# Computed volume per atom and effective electron mass for crystals of space group I-4

Below are 7 crystals of space group I-4. The volume per atom and effective electron mass in the table come from PBEsol calculations run in GPAW.

```
crystal	volume per atom (Å³)	electron mass (mₑ)
AlInCu2Te4	28.1	0.064
GaAg2BS4	18.4	0.191
MgCuAgSiSe4	23.1	0.107
YScAg2H8	9.8	0.444
ZnAlGaSe4	23.6	0.157
GaAg2BTe4	26.5	0.077
GaAg2BSe4	21.5	0.093
```

The extremes of the effective electron mass are YScAg2H8 at 0.444 mₑ and AlInCu2Te4 at 0.064 mₑ. The volume per atom and the effective electron mass tend to move in opposite directions in this table. An exception to this is ZnAlGaSe4 compared with GaAg2BSe4. Its volume per atom is larger (23.6 Å³ against 21.5 Å³), and still its effective electron mass (0.157 mₑ) is larger than that of GaAg2BSe4 (0.093 mₑ). Replacing one element by the next one down its group decreases the effective electron mass at each step: GaAg2BS4 0.191 mₑ, GaAg2BSe4 0.093 mₑ, GaAg2BTe4 0.077 mₑ.